# Computed electron affinity and ionisation energy for single layers that contain sulfur

The table brings together 6 single layers that contain sulfur and their electron affinity and ionisation energy, every figure the result of a calculation with PBEsol, run in GPAW 26.7.0. Before any of these values were calculated, the structures were relaxed using rev-vdW-DF2.

```json
[
  {"crystal": "WS2", "electron affinity (eV)": 3.86, "ionisation energy (eV)": 5.74},
  {"crystal": "CrGaS2Br2", "electron affinity (eV)": 5.46, "ionisation energy (eV)": 5.83},
  {"crystal": "Sn4SeS3", "electron affinity (eV)": 3.46, "ionisation energy (eV)": 4.34},
  {"crystal": "Sn2SeS", "electron affinity (eV)": 3.51, "ionisation energy (eV)": 4.43},
  {"crystal": "GeS", "electron affinity (eV)": 3.44, "ionisation energy (eV)": 4.99},
  {"crystal": "MoS2", "electron affinity (eV)": 4.25, "ionisation energy (eV)": 5.98}
]
```

Of all the crystals here, MoS2 has the highest ionisation energy, at 5.98 eV, and Sn4SeS3 the lowest ionisation energy, at 4.34 eV. The ionisation energy and the electron affinity move together for most of these crystals, a higher ionisation energy generally coming with a larger electron affinity. One pair that breaks the pattern is GeS and Sn4SeS3. Although GeS has a higher ionisation energy (4.99 eV, compared with 4.34 eV for Sn4SeS3), its electron affinity is smaller (3.44 eV, compared with 3.46 eV).